The table lists outward shift of the neighbours and maximum shift of a host atom for 20 point defects in crystals that contain germanium. All values were calculated with PBE in CP2K 2026.2.

| crystal | crystal structure | defect | mean outward shift of neighbours (Å) | max. shift of a host atom (Å) |
|---|---|---|---|---|
| Si4Ge3Sn | Pm | Ge vacancy (site 1 of 3), +0.75% biaxial strain in the (100) plane, cell of 31 atoms | −0.49 | 2.061 |
| Sc2GeTe4 | I-4m2 | Sc vacancy (site 1 of 2), cell of 34 atoms | 0.05 | 0.097 |
| SiGe3 | R-3m | Si vacancy, cell of 31 atoms | −0.55 | 2.137 |
| SiGe5 | Cm | Si-on-Ge antisite (site 3 of 5), +1.5% biaxial strain in the (11-20) plane, cell of 24 atoms | −0.04 | 0.049 |
| ZrTi2GeO8 | Pm | O vacancy (site 4 of 8), cell of 23 atoms | 0.10 | 1.319 |
| GeSnO4 | Pnc2 | Ge-on-Sn antisite, cell of 24 atoms | −0.11 | 0.148 |
| Si2GeSn3 | P3m1 | Ge-on-Sn antisite (next to 3 Si and 1 Sn), cell of 24 atoms | −0.11 | 0.140 |
| Si7Ge5 | Cm | Ge vacancy (site 4 of 5), cell of 23 atoms | −0.14 | 0.325 |
| Ge2SiN4 | Imma | Si vacancy, cell of 27 atoms | 0.41 | 0.679 |
| Si13Ge3 | Cm | Si vacancy (site 9 of 13), cell of 31 atoms | 0.20 | 0.839 |
| Ge11Pb | P3m1 | Ge vacancy (site 3 of 11), cell of 47 atoms | −0.62 | 2.385 |
| Si2GeN4 | Imma | Si vacancy (6-fold site), cell of 27 atoms | 0.38 | 0.615 |
| Ge4Te3S | Pm | Ge vacancy (site 3 of 4), cell of 31 atoms | 0.02 | 0.385 |
| Si3Ge5 | P3m1 | Si vacancy (site 3 of 3), cell of 31 atoms | −0.11 | 0.277 |
| Ge3C | P3m1 | C vacancy (site 1 of 2), cell of 31 atoms | −0.14 | 0.524 |
| SiGe4 | R-3m | Si-on-Ge antisite (site 4 of 4), cell of 30 atoms | −0.05 | 0.050 |
| SiGe | Cm | Si-on-Ge antisite (site 1 of 5), cell of 30 atoms | −0.05 | 0.049 |
| SiGeO4 | C222_1 | Si vacancy, cell of 23 atoms | −0.23 | 0.528 |
| Si2Ge3Sn | Cm | Si-on-Ge antisite (next to 1 Ge, 1 Si and 2 Sn), cell of 36 atoms | −0.04 | 0.052 |
| Si7Ge | I-42m | Ge vacancy, cell of 31 atoms | −0.09 | 0.112 |

In this table, outward shift of the neighbours and maximum shift of a host atom show no clear relation.